# Crystals of space group P6/mmm: mean nearest-neighbour distance, maximum zone-centre phonon frequency without LO shift and minimum optical phonon frequency

This table contains mean nearest-neighbour distance, maximum zone-centre phonon frequency without LO shift and minimum optical phonon frequency of 15 crystals of space group P6/mmm. The values come from PBEsol calculations run in VASP 6.6.1.

| crystal | mean nearest-neighbour distance (Å) | max. phonon at Γ, no LO shift (cm⁻¹) | min. optical phonon at Γ (cm⁻¹) |
|---|---|---|---|
| ScCo3B2 | 2.1541 | 689.9 | 163.03 |
| NbAl2 | 2.6466 | 389.5 | 106.54 |
| YMg2 | 3.0840 | 256.1 | 97.40 |
| LaAl3Ag2 | 2.7840 | 382.5 | 94.83 |
| ThAu2 | 2.8986 | 146.1 | 65.89 |
| LaGa2 | 2.7443 | 247.1 | 61.64 |
| YCu5 | 2.5353 | 281.8 | 52.19 |
| LiZnC12 | 1.6479 | 1411.9 | 39.35 |
| LaGe2 | 2.7857 | 198.2 | 26.01 |
| SnSb | 3.0564 | 132.3 | 18.03 |
| CaHg5 | 3.0366 | 156.9 | -39.89 |
| Ag | 2.6966 | 177.7 | -53.64 |
| Mo | 2.5330 | 202.3 | -206.06 |
| WO3 | 1.9055 | 973.2 | -266.74 |
| TiC2 | 1.8337 | 1149.2 | -442.98 |

Of all entries, YMg2 shows the largest mean nearest-neighbour distance (3.0840 Å) and LiZnC12 the smallest (1.6479 Å). A higher maximum zone-centre phonon frequency without LO shift mostly goes with a smaller mean nearest-neighbour distance in this table. Compared with Ag, YMg2 has a higher maximum zone-centre phonon frequency without LO shift (256.1 cm⁻¹ against 177.7 cm⁻¹) but a larger mean nearest-neighbour distance (3.0840 Å against 2.6966 Å), contrary to the tendency.

In the phonon table, negative frequencies stand for imaginary ones. An imaginary frequency means that the structure is not stable in this form.